Crystals of space group P4/mmm: elastic constant C11, formation energy and elastic constant C12

The following table holds calculated elastic constant C11, formation energy and elastic constant C12 for 6 crystals of space group P4/mmm. We run all calculations with PET-OMat-S in UPET 0.3.1.

```
crystal,C11 (GPa),formation energy (eV/atom),C12 (GPa)
Mn6Ga2CN,295.60,-0.26,83.44
Y2CoAg,122.77,-0.26,44.35
TaRuC2,438.16,0.15,330.90
Mg4As2S,104.23,-0.55,23.33
MnFe5Co2Pt2,235.91,-0.05,116.25
TiTa2Mo3,293.97,-0.13,150.66
```

TaRuC2 shows the highest formation energy in the table, at 0.15 eV/atom, while Mg4As2S has the lowest, at -0.55 eV/atom. In most cases, a higher elastic constant C12 goes together with a higher formation energy. One departure is seen for TiTa2Mo3, whose elastic constant C12 of 150.66 GPa is higher than the 116.25 GPa of MnFe5Co2Pt2, while its formation energy of -0.13 eV/atom is lower than the -0.05 eV/atom of MnFe5Co2Pt2.